The Young's modulus, longitudinal speed of sound and volume per atom of crystals of two elements

For 15 crystals of two elements, the table gives the Young's modulus, longitudinal speed of sound and volume per atom as CHGNet 0.3.0 calculations in the chgnet package yield them. The mean atomic mass does not come from the calculations but follows directly from the formula.

| crystal | structure | Young's modulus (GPa) | mean atomic mass (u) | longitudinal speed of sound (km/s) | volume per atom (Å³) |
|---|---|---|---|---|---|
| HgSe | zinc blende | 6.31 | 140 | 2.5 | 30.90 |
| PtSn2 | fluorite | 9.88 | 144 | 3.1 | 23.07 |
| YIn3 | Cu3Au type | 14.79 | 108 | 2.8 | 25.16 |
| Na3As | P6_3/mmc | 15.10 | 36 | 3.3 | 25.63 |
| LuIn3 | Cu3Au type | 16.05 | 130 | 2.7 | 24.46 |
| GdIn3 | Cu3Au type | 19.70 | 125 | 2.9 | 25.53 |
| LaZn | CsCl type | 22.02 | 102 | 2.9 | 26.52 |
| ZnS | zinc blende | 43.15 | 49 | 4.4 | 20.21 |
| Fe3Ge | Cu3Au type | 57.83 | 60 | 3.9 | 11.67 |
| BP | wurtzite | 77.25 | 21 | 8.0 | 11.69 |
| HfCd2 | cubic Laves | 81.83 | 134 | 4.1 | 21.12 |
| TaSi2 | P6_222 | 94.93 | 79 | 4.6 | 14.67 |
| In2O3 | R-3c | 110.03 | 56 | 5.0 | 13.26 |
| TaW2 | Fmmm | 126.17 | 183 | 4.3 | 16.78 |
| NbW2 | Fmmm | 134.70 | 154 | 4.8 | 16.79 |

At the top of the range in Young's modulus stands NbW2 with 134.70 GPa. At the bottom stands HgSe with 6.31 GPa. On the whole, the Young's modulus grows with the longitudinal speed of sound: where the longitudinal speed of sound is higher, the Young's modulus is mostly higher too.

One exception involves BP and TaW2. Although BP has the higher longitudinal speed of sound, with 8.0 km/s against 4.3 km/s, its Young's modulus of 77.25 GPa is lower than that of TaW2, 126.17 GPa. We also find the reverse behaviour for PtSn2 and LuIn3: the longitudinal speed of sound of PtSn2 (3.1 km/s) is higher than that of LuIn3 (2.7 km/s), but the Young's modulus of PtSn2 (9.88 GPa) is lower than that of LuIn3 (16.05 GPa).